Crystals of space group R-3: mean nearest-neighbour distance, lattice parameter c and band gap

Below are mean nearest-neighbour distance, lattice parameter c and band gap of 9 crystals of space group R-3. The values come from PW91 calculations run in GPAW. Atomic masses were taken from the formulas. They are not calculation output.

\begin{tabular}{lrrrr}
\hline
crystal & mean nearest-neighbour distance (Å) & c (Å) & mean atomic mass (u) & band gap (eV) \\
\hline
CaPdBr6 & 2.5753 & 18.54 & 78 & 0.71 \\
CaPdCl6 & 2.4089 & 17.44 & 45 & 1.13 \\
GaInO3 & 2.0245 & 14.29 & 47 & 1.48 \\
CaPdF6 & 1.9808 & 14.65 & 33 & 2.08 \\
InTlF6 & 2.1104 & 14.97 & 54 & 2.76 \\
LiNbO3 & 1.9376 & 14.44 & 30 & 4.02 \\
KTaO3 & 2.0917 & 18.05 & 54 & 4.47 \\
Y2AlGaO6 & 1.9830 & 12.92 & 37 & 4.59 \\
NaTaO3 & 2.0234 & 15.93 & 50 & 4.64 \\
\hline
\end{tabular}

Mean nearest-neighbour distance is largest for CaPdBr6, at 2.5753 Å, and smallest for LiNbO3, at 1.9376 Å. Mean nearest-neighbour distance and mean atomic mass tend to rise together: where mean nearest-neighbour distance is larger, mean atomic mass is usually higher. The tendency does not hold for CaPdCl6 and KTaO3. Despite a larger mean nearest-neighbour distance (2.4089 Å against 2.0917 Å), CaPdCl6 has a lower mean atomic mass, 45 u against 54 u. Replacing one element by the next heavier one in its group raises mean nearest-neighbour distance each time: CaPdF6 1.9808 Å, CaPdCl6 2.4089 Å, CaPdBr6 2.5753 Å.